# Crystals that contain selenium: formation energy, volume per atom, density and maximum zone-centre phonon frequency without LO shift

The table lists formation energy, volume per atom, density and maximum zone-centre phonon frequency without LO shift for 14 crystals that contain selenium, all computed with PBE+D4 in CP2K.

```
crystal             formation energy (eV/atom)  volume per atom (Å³)  density (g/cm³)  max. phonon at Γ, no LO shift (cm⁻¹)
CdSe (zinc blende)                       −0.59                  28.9              5.5                                   169
Bi4Te2Se3S (C2/m)                        −0.40                  29.9              7.6                                   192
BiSbSe3 (R3m)                            −0.31                  27.3              6.9                                   196
As2Te2Se (R3m)                           −0.04                  25.3              6.4                                   211
AgSe3 (P4/mmm)                            0.11                  21.6              6.6                                   211
As2Te2Se (R-3m)                          −0.08                  25.8              6.2                                   221
In4TeSe2S (P3m1)                         −0.46                  30.2              5.3                                   248
GaInSe2 (P6_3mc)                         −0.50                  27.0              5.3                                   250
In2SeS (P-6m2)                           −0.56                  27.7              5.1                                   276
Zn3HgSe2S2 (P3m1)                        −0.63                  22.8              5.6                                   325
CaCuSeO (Pmmm)                           −1.03                  18.4              4.5                                   393
Li2CdSiSe4 (I-4)                         −0.79                  23.9              4.1                                   408
Li4SeS (R-3m)                            −1.33                  16.4              2.3                                   424
Al4TeSe2S (P3m1)                         −0.62                  25.1              3.5                                   464
```

The maximum zone-centre phonon frequency without LO shift ranges from 169 cm⁻¹ for CdSe to 464 cm⁻¹ for Al4TeSe2S. Where the maximum zone-centre phonon frequency without LO shift is higher, the density is mostly lower. One exception is AgSe3. Its maximum zone-centre phonon frequency without LO shift is higher than that of CdSe (211 cm⁻¹ vs 169 cm⁻¹), but its density is higher (6.6 g/cm³ vs 5.5 g/cm³).